**Films with (110) faces that contain nitrogen and their calculated density of states near the Fermi level and work function**

These 8 films with (110) faces that contain nitrogen are listed with their density of states near the Fermi level and work function, which we calculated with PBEsol in SIESTA. Before these calculations, the structures had been relaxed with PBE.

```
crystal        crystal structure   film  DOS within 0.2 eV of the Fermi level (states/eV per atom)  work function (eV)
ZrTiN2(110)               P4/mmm  4.5 Å                                                        0.5                 2.0
HfTi2CN2(110)             I4/mmm  4.4 Å                                                        0.5                 2.8
Ti3NbN4(110)              P4/mmm  4.3 Å                                                        0.6                 2.7
TiN(110)               rock salt  7.5 Å                                                        0.5                 3.0
HfTi2N3(110)              I4/mmm  4.4 Å                                                        0.4                 2.3
HfTiCN(110)               P4/mmm  6.7 Å                                                        0.3                 3.0
HfTiN2(110)               P4/mmm  6.6 Å                                                        0.4                 2.5
ZrN(110)               rock salt  6.5 Å                                                        0.5                 2.5
```

In this table, work function and density of states near the Fermi level show no clear relation.